# Computed density and density of states near the Fermi level of selected crystals of space group P-6m2

For 9 crystals of space group P-6m2, the density and density of states near the Fermi level given below were obtained from LDA calculations performed in VASP 6.6.1.

\begin{tabular}{lrr}
\hline
crystal & density (g/cm³) & DOS within 0.2 eV of the Fermi level (states/eV per atom) \\
\hline
WMoS2O2 & 7.4 & 0.12 \\
VReTe2S2 & 8.3 & 0.53 \\
Cr4MoN5 & 7.6 & 0.67 \\
Ga2CO & 6.2 & 0.09 \\
In2CdSnO6 & 6.9 & 0.10 \\
TaCu2BrN2 & 9.2 & 0.72 \\
PtMoTe2S2 & 8.2 & 0.54 \\
Cr3Ge2 & 7.6 & 0.68 \\
LiMg7 & 1.7 & 0.38 \\
\hline
\end{tabular}

A higher density of states near the Fermi level generally goes with a higher density in this set. Cr3Ge2 and VReTe2S2 run counter to this trend. The density of states near the Fermi level is 0.68 states/eV per atom for Cr3Ge2 and 0.53 states/eV per atom for VReTe2S2, whereas the density is 7.6 g/cm³ and 8.3 g/cm³, so that the density of Cr3Ge2 is lower despite its higher density of states near the Fermi level. LiMg7 and In2CdSnO6 do not follow the tendency either. The density of states near the Fermi level of LiMg7 (0.38 states/eV per atom) is higher than that of In2CdSnO6 (0.10 states/eV per atom), and the density of LiMg7 (1.7 g/cm³) is nevertheless lower than that of In2CdSnO6 (6.9 g/cm³). The density of TaCu2BrN2, 9.2 g/cm³, is the highest density in the set. At the other end lies LiMg7, with 1.7 g/cm³. Calculated volumes at the LDA level are usually slightly smaller than measured, and the densities are accordingly slightly too high.